Listed here are 11 single layers with their mean nearest-neighbour distance and work function. All values were calculated with r2SCAN in VASP 6.6.1.

| crystal | mean nearest-neighbour distance (Å) | work function (eV) |
|---|---|---|
| TiTe2 | 2.7769 | 5.0 |
| TaWTe4 | 2.7455 | 5.0 |
| TaSnSe4 | 2.6321 | 5.4 |
| HfTaTe2S2 | 2.5994 | 4.7 |
| TaWSe4 | 2.5533 | 5.4 |
| ReMoSe4 | 2.5104 | 4.4 |
| TaWS4 | 2.4264 | 6.0 |
| TiNbMoS6 | 2.4223 | 6.2 |
| Nb2PdS6 | 2.4034 | 5.7 |
| TiBrO | 2.2031 | 4.8 |
| LiC12 | 1.4985 | 3.3 |

Among these crystals, the largest work function belongs to TiNbMoS6, at 6.2 eV, and the smallest to LiC12, at 3.3 eV. Between work function and mean nearest-neighbour distance, the table shows no evident trend. Split by whether they contain sulfur, the crystals give mean values of work function of 5.7 eV for the 4 that do and 4.8 eV for those that do not.